# Elastic constant C11 and mean nearest-neighbour distance of crystals with the cubic perovskite structure that contain fluorine

The table below lists the elastic constant C11 and mean nearest-neighbour distance of 12 crystals with the cubic perovskite structure that contain fluorine, calculated with PBEsol in Quantum ESPRESSO. The mean atomic mass in the table is not a calculated result. It follows directly from the formula.

```
crystal	C11 (GPa)	mean atomic mass (u)	mean nearest-neighbour distance (Å)
KPdF3	138.25	40.50	2.29
KCoF3	129.95	31.01	2.18
CsHfF3	128.02	73.68	2.37
RbCuF3	123.13	41.20	2.19
KCdF3	120.98	41.70	2.38
KBaF3	120.49	46.68	2.50
KCaF3	120.43	27.23	2.38
CaTlF3	118.33	60.29	2.39
RbCaF3	115.49	36.51	2.40
CsZnF3	114.15	51.06	2.27
CsCaF3	107.13	46.00	2.43
CsPbF3	93.90	79.42	2.60
```

Crystals with a larger mean nearest-neighbour distance mostly have a lower elastic constant C11. It does not hold for KBaF3 and CsZnF3. Here the crystal with the larger mean nearest-neighbour distance, KBaF3 (2.50 Å against 2.27 Å), is also the one whose elastic constant C11 is higher (120.49 GPa against 114.15 GPa). Likewise, KPdF3 does not follow the pattern relative to RbCuF3. Its mean nearest-neighbour distance is larger (2.29 Å, compared with 2.19 Å for RbCuF3), and yet its elastic constant C11 of 138.25 GPa is higher than the value of 123.13 GPa for RbCuF3. In the series KCaF3 120.43 GPa, RbCaF3 115.49 GPa, CsCaF3 107.13 GPa, only one element changes, moving down its group, and the elastic constant C11 goes down at every step. KPdF3 has the highest elastic constant C11 in the table, at 138.25 GPa, and CsPbF3 the lowest, at 93.90 GPa.